## Crystals of three elements compared by volume per atom, minimum direct gap and density

Tabulated are calculated volume per atom, minimum direct gap and density (PBEsol, SIESTA) for 7 crystals of three elements.

| crystal | volume per atom (Å³) | minimum direct gap (eV) | density (g/cm³) |
|---|---|---|---|
| NbAsS4 (I-4) | 25.70 | 0.51 | 3.2 |
| MgTiO3 (R-3) | 10.31 | 3.64 | 3.9 |
| Al3Sb2As (P3m1) | 27.44 | 0.34 | 4.0 |
| AgSbSe2 (P3m1) | 29.66 | 0.44 | 5.4 |
| AgAuI2 (P3m1) | 34.06 | 0.41 | 6.8 |
| YBiO4 (C2/c) | 13.22 | 0.50 | 7.6 |
| HfSnO4 (P-4m2) | 11.31 | 1.79 | 8.8 |

The minimum direct gap is largest for MgTiO3, at 3.64 eV, and smallest for Al3Sb2As, at 0.34 eV. A larger volume per atom tends to go with a smaller minimum direct gap. Compared with YBiO4, NbAsS4 has a larger volume per atom, 25.70 Å³ against 13.22 Å³, but a larger minimum direct gap, 0.51 eV against 0.50 eV.